Table of band gap and effective electron mass for crystals of space group Pnma

The values in the following table are the band gap and effective electron mass of 12 crystals of space group Pnma. I obtained them from PBE calculations carried out in CP2K. Before these calculations I relaxed the crystal structures with a different method, PBEsol.

| crystal | band gap (eV) | electron mass (mₑ) |
|---|---|---|
| In2SnO5 | 1.07 | 0.2 |
| GaHO2 | 3.64 | 0.3 |
| Al2SnO5 | 2.70 | 0.4 |
| InF3 | 3.16 | 0.4 |
| AlHO2 | 6.00 | 0.4 |
| YHO2 | 5.06 | 0.5 |
| Sc2SnO5 | 3.15 | 0.6 |
| SrZrO3 | 3.79 | 0.7 |
| LaScS3 | 1.73 | 0.7 |
| PbF2 | 4.23 | 0.8 |
| BiF3 | 5.10 | 1.2 |
| ZrGeO3 | 2.14 | 1.3 |

I find the largest effective electron mass for ZrGeO3 and the smallest for In2SnO5, at 1.3 mₑ and 0.2 mₑ respectively. Knowing the band gap of a crystal in this table tells little about its effective electron mass. Taking only the 3 crystals that contain tin, I get a mean effective electron mass of 0.4 mₑ. For the rest the mean is 0.7 mₑ.